### Values of band gap, mean nearest-neighbour distance and Poisson's ratio obtained for crystals that contain gallium

Calculations with PBEsol in CP2K gave the band gap, mean nearest-neighbour distance and Poisson's ratio of 11 crystals that contain gallium, which are collected in the table below.

```
crystal,band gap (eV),mean nearest-neighbour distance (Å),Poisson's ratio
Ba3GaO (Pm-3m),0.0,2.94,0.27
TiGaNi2 (Heusler),0.0,2.52,0.36
Ca3Ga (Fm-3m),0.0,3.39,0.29
HfZn2Ga (P4/mmm),0.0,2.79,0.24
Ga2Pt (antifluorite),0.0,2.57,0.40
GaInN2 (P4/mmm),0.0,2.25,0.25
GaAlSb2 (R3m),0.2,2.68,0.25
GaP (Pa-3),0.2,2.33,0.21
GaN (rock salt),0.3,2.12,0.23
YGaN2 (P-4m2),0.3,2.07,0.39
LiGaF4 (P-43m),5.4,1.81,0.37
```

No clear relation between the mean nearest-neighbour distance and the Poisson's ratio was apparent in this table. Of the crystals in the table, Ga2Pt had the highest Poisson's ratio, at 0.40, and GaP the lowest, at 0.21.